Crystals that contain selenium: formation energy and volume per atom

This table brings together 18 crystals that contain selenium and their formation energy and volume per atom. The numbers come from PBEsol calculations run in VASP. Keep in mind that the mean atomic mass column is taken from the formula, not from the calculations.

\begin{tabular}{lrrrr}
\hline
crystal & structure & formation energy (eV/atom) & volume per atom (Å³) & mean atomic mass (u) \\
\hline
SnPb2TeSe2 & Imm2 & -0.43 & 29.41 & 136.44 \\
SnPbTeSe & P4/nmm & -0.41 & 29.67 & 133.12 \\
InBiSe2 & R-3m & -0.38 & 27.38 & 120.44 \\
TlAgSe2 & P3m1 & -0.10 & 28.50 & 117.55 \\
Cd8Te4Se3S & P3m1 & -0.45 & 30.69 & 104.92 \\
SbSe & NiAs type & -0.04 & 24.56 & 100.37 \\
Zn2Cd4Te3Se3 & P3m1 & -0.45 & 29.11 & 100.01 \\
Pd2TeSe3 & P2\_1 & -0.30 & 20.42 & 96.23 \\
GeSn3Se4 & I4/mmm & -0.37 & 25.12 & 93.08 \\
NiPdSe4 & P2/m & -0.33 & 18.19 & 80.17 \\
Fe2TeSe & Pmmn & -0.06 & 15.95 & 79.57 \\
MgZnSe2 & P-6m2 & -0.81 & 23.20 & 61.91 \\
Mg4Te2SeS & Pmm2 & -1.03 & 28.51 & 57.93 \\
Fe4Se3S3 & R32 & -0.44 & 14.54 & 55.65 \\
Cu3SeS2 & P-6m2 & -0.20 & 17.31 & 55.62 \\
Mg2SnSe2O2 & Cm & -1.40 & 21.31 & 51.04 \\
AlHSe2 & Pnma & -0.51 & 19.29 & 46.48 \\
Sc4SeN3 & Pm-3m & -1.56 & 13.39 & 37.60 \\
\hline
\end{tabular}

As a rule of thumb, the volume per atom tends to be larger where the mean atomic mass is higher. There are exceptions. Not all crystals follow this pattern. The mean atomic mass is higher for Pd2TeSe3 (96.23 u) than for Mg4Te2SeS (57.93 u), whereas the volume per atom of Pd2TeSe3 (20.42 Å³) is smaller than that of Mg4Te2SeS (28.51 Å³). Fe2TeSe is a further exception. Its mean atomic mass is higher than that of Mg2SnSe2O2 (79.57 u against 51.04 u), yet its volume per atom is smaller than that of Mg2SnSe2O2 (15.95 Å³ against 21.31 Å³). No crystal here goes above the volume per atom of Cd8Te4Se3S, which is 30.69 Å³, or below that of Sc4SeN3, which is 13.39 Å³. The mean volume per atom is 26.25 Å³ among the 7 crystals that contain tellurium, compared with 21.16 Å³ among the rest.